**Nitrogen-doped crystals: maximum atomic spin moment and maximum gap near the Fermi level**

Calculations with PBE, carried out in VASP, yielded the maximum atomic spin moment and maximum gap near the Fermi level of the 14 nitrogen-doped crystals shown in the table.

```
crystal,crystal structure,defect,max. spin moment of an atom (μB),max. gap near the Fermi level (eV)
MgSeO,R3,"N-doped, cell of 24 atoms",0.179,0.91
LaHf2AgO6,Pmn2_1,"N-doped, cell of 40 atoms",0.312,2.01
MgZnO2,R-3m,"N-doped, cell of 28 atoms",0.332,1.92
LiO,P6_3/mmc,"N-doped, cell of 32 atoms",0.426,0.70
PbTiO3,Cmm2,"N-doped, −2.4% biaxial strain in the (110) plane, cell of 40 atoms",0.432,1.23
Zr3HfO8,Pmm2,"N-doped, cell of 24 atoms",0.436,2.76
Ba2ZrSnO6,Fm-3m,"N-doped, cell of 40 atoms",0.474,2.96
LaTaO4,Cmc2_1,"N-doped, cell of 24 atoms",0.479,2.09
MgAl2O4,R3m,"N-doped, cell of 28 atoms",0.485,3.22
LiMgVO4,Cmcm,"N-doped, cell of 28 atoms",0.498,2.07
LaBO3,P2_1/m,"N-doped, cell of 30 atoms",0.501,2.97
Ta2O5,Cmmm,"N-doped, cell of 28 atoms",0.505,1.06
GaInO3,R-3,"N-doped, cell of 40 atoms",0.507,0.64
LuGaIn2O6,R3,"N-doped, cell of 40 atoms",0.529,0.78
```

No consistent connection is found here between maximum gap near the Fermi level and maximum atomic spin moment. Among the crystals listed, N-doped LuGaIn2O6 has the largest maximum atomic spin moment, at 0.529 μB, and N-doped MgSeO the smallest, at 0.179 μB.